## Crystals of space group R3m, maximum zone-centre phonon frequency without LO shift and volume per atom

Computed with MACE-MPA-0 (MACE 0.3.16): maximum zone-centre phonon frequency without LO shift and volume per atom for 13 crystals of space group R3m. Only the mean atomic mass is not a calculated value. It follows from the formula.

| crystal | max. phonon at Γ, no LO shift (cm⁻¹) | volume per atom (Å³) | mean atomic mass (u) |
|---|---|---|---|
| GeSb7 | 164.88 | 31.3 | 115.62 |
| Ti2Pt2SiGe | 291.80 | 17.5 | 97.77 |
| CoNi3Ag4 | 245.55 | 14.6 | 83.31 |
| RbLuSO | 355.94 | 21.0 | 77.12 |
| BaZrO2 | 498.61 | 19.9 | 65.14 |
| HfVCN | 558.95 | 10.5 | 63.86 |
| Mg5Zn3Se8 | 327.75 | 20.5 | 59.34 |
| Zn4CdO5 | 549.26 | 13.2 | 45.39 |
| CaTi2PbO6 | 810.68 | 12.5 | 43.90 |
| Zn6CuO7 | 520.30 | 12.4 | 40.56 |
| Ti2Nb2VN5 | 558.59 | 9.9 | 40.25 |
| Ti3NbCN3 | 619.02 | 10.0 | 36.32 |
| HfSi6C7 | 852.29 | 11.4 | 30.79 |

Where the maximum zone-centre phonon frequency without LO shift is higher, the mean atomic mass is mostly lower. HfVCN and Zn6CuO7 go against this: HfVCN has the higher maximum zone-centre phonon frequency without LO shift (558.95 cm⁻¹ vs 520.30 cm⁻¹), yet its mean atomic mass is higher (63.86 u vs 40.56 u). HfSi6C7 tops the table in maximum zone-centre phonon frequency without LO shift with 852.29 cm⁻¹, while GeSb7 sits at the bottom with 164.88 cm⁻¹.